The table lists the substitution energy, distance to the site's neighbours and change in volume per atom of 17 point defects in crystals that contain nitrogen, calculated with SevenNet-0 in SevenNet.

| crystal | crystal structure | defect | substitution energy (eV) | mean distance to neighbours (Å) | change in volume (%) |
|---|---|---|---|---|---|
| TaNbCN | Amm2 | Bi-doped, cell of 24 atoms | 5.974 | 2.4802 | 4.628 |
| TaNb2CN2 | P3m1 | Pb-doped, cell of 24 atoms | 4.629 | 2.4541 | 2.719 |
| Hf4CN3 | R-3m | O-doped, cell of 32 atoms | −1.208 | 2.3522 | 0.095 |
| HfN | NiAs type | F-doped, −3% biaxial strain in the (0001) plane, cell of 36 atoms | 0.253 | 2.3519 | 0.310 |
| Ti2CN | Pmmn | S-doped, cell of 32 atoms | 1.584 | 2.3049 | 3.078 |
| Ge3N4 | I-43d | S-doped, cell of 28 atoms | 1.398 | 2.2588 | 4.085 |
| TaN | WC type | Hf-doped, cell of 36 atoms | −0.959 | 2.2530 | 0.478 |
| ScIn3N4 | P-43m | O-doped, cell of 32 atoms | −2.996 | 2.2234 | −0.357 |
| GaN | zinc blende | Hg-doped, cell of 32 atoms | 4.311 | 2.2126 | 2.208 |
| HfTiN | Cmmm | O-doped, cell of 24 atoms | −0.808 | 2.2031 | −0.633 |
| Nb2MoN3 | P-6m2 | V-doped, cell of 24 atoms | −0.009 | 2.1945 | −1.289 |
| ScGaInN3 | P3m1 | Si-doped, cell of 24 atoms | −0.282 | 2.1261 | −1.177 |
| Al2In2PN3 | Pmm2 | Zn-doped, cell of 32 atoms | 1.391 | 2.1048 | 0.435 |
| Si3N4 | P6_3/m | Sb-doped, cell of 28 atoms | 5.320 | 1.9922 | 4.226 |
| GaAlN2 | P3m1 | C-doped, cell of 36 atoms | 3.218 | 1.9488 | 0.781 |
| Al5InN6 | P3m1 | Si-doped, cell of 48 atoms | 0.216 | 1.8223 | −0.534 |
| ScGaN2 | P3m1 | Si-doped, cell of 36 atoms | −1.563 | 1.8121 | −1.382 |

The change in volume per atom ranges from −1.382 % for Si-doped ScGaN2 up to 4.628 % for Bi-doped TaNbCN. In general, where the change in volume per atom is larger, the substitution energy is higher too. Compare O-doped Hf4CN3 and V-doped Nb2MoN3. The change in volume per atom of O-doped Hf4CN3 is larger, 0.095 % against −1.289 %, yet its substitution energy of −1.208 eV is lower than the −0.009 eV of V-doped Nb2MoN3. Defect energies refer to neutral defects, with atoms exchanged with the pure elements.